**Minimum direct gap, density and mean nearest-neighbour distance of crystals that contain phosphorus**

Table 1 gives calculated values of minimum direct gap, density and mean nearest-neighbour distance for 7 crystals that contain phosphorus. The calculations used revPBE and were run in GPAW. The mean atomic mass requires no calculation beyond the formula of each crystal.

| crystal | mean atomic mass (u) | minimum direct gap (eV) | density (g/cm³) | mean nearest-neighbour distance (Å) |
|---|---|---|---|---|
| BPO4 (I-4) | 18 | 7.340 | 2.580 | 1.4951 |
| LiMgP (half-Heusler) | 21 | 2.375 | 1.859 | 2.6231 |
| ScAlAsP (Pmm2) | 44 | 1.402 | 2.927 | 2.4895 |
| CaGa2P2 (P6_3/mmc) | 48 | 0.611 | 3.616 | 2.5748 |
| GaP (zinc blende) | 50 | 1.411 | 3.856 | 2.4149 |
| Ga8As3P5 (Pm) | 59 | 0.814 | 4.293 | 2.4311 |
| Ga3As2P (P6_3mc) | 65 | 0.427 | 4.593 | 2.4639 |

Crystals with a higher mean atomic mass tend to have a smaller minimum direct gap. One exception concerns GaP and ScAlAsP. Of the two, GaP has the higher mean atomic mass, at 50 u compared with 44 u. Its minimum direct gap of 1.411 eV is nevertheless larger than the 1.402 eV found for ScAlAsP. Of the crystals listed, BPO4 has the largest minimum direct gap, at 7.340 eV. The smallest minimum direct gap belongs to Ga3As2P, at 0.427 eV. A mean minimum direct gap of 0.816 eV is found for the 4 crystals that contain gallium. The other crystals give a mean of 3.706 eV.

revPBE usually gives volumes slightly larger than measured ones. The densities are therefore slightly too low.